**Table of densities for crystals of space group Imm2**

The table holds calculated densities. It covers 10 crystals of space group Imm2. The method is r2SCAN+D3(BJ), and the program is VASP 6.6.1. Unlike the other columns, the mean atomic mass needs no calculation. It is fixed by the formula.

| crystal | mean atomic mass (u) | density (g/cm³) |
|---|---|---|
| WSeS | 98.3 | 8.465 |
| Ag2Bi2SO3 | 89.2 | 8.157 |
| Ta3MoSe8 | 105.9 | 8.067 |
| Mo2Se3S | 76.8 | 6.437 |
| In3Sb2P | 103.2 | 5.481 |
| VWMo2S8 | 56.9 | 5.355 |
| NbMo3S8 | 53.1 | 4.859 |
| Ga2SeS | 62.6 | 4.512 |
| GaB3As2N2 | 35.0 | 3.748 |
| ScB7N8 | 14.5 | 2.494 |

The density ranges from 2.494 g/cm³ for ScB7N8 to 8.465 g/cm³ for WSeS. Crystals with a higher density mostly have a higher mean atomic mass as well.

WSeS and Ta3MoSe8 run against this tendency. The density of WSeS is higher, at 8.465 g/cm³ against 8.067 g/cm³. Yet its mean atomic mass is lower, at 98.3 u against 105.9 u. The volume per atom is 21.8 Å³ for Ta3MoSe8 and 19.3 Å³ for WSeS. This difference outweighs the heavier atoms of Ta3MoSe8. That is why Ta3MoSe8 is less dense than WSeS. The mean density is 6.870 g/cm³ for the 4 crystals that contain selenium. For the remaining crystals it is 5.016 g/cm³. Some crystals in this set exist only on paper. Calculations of this kind cannot tell which ones can be made.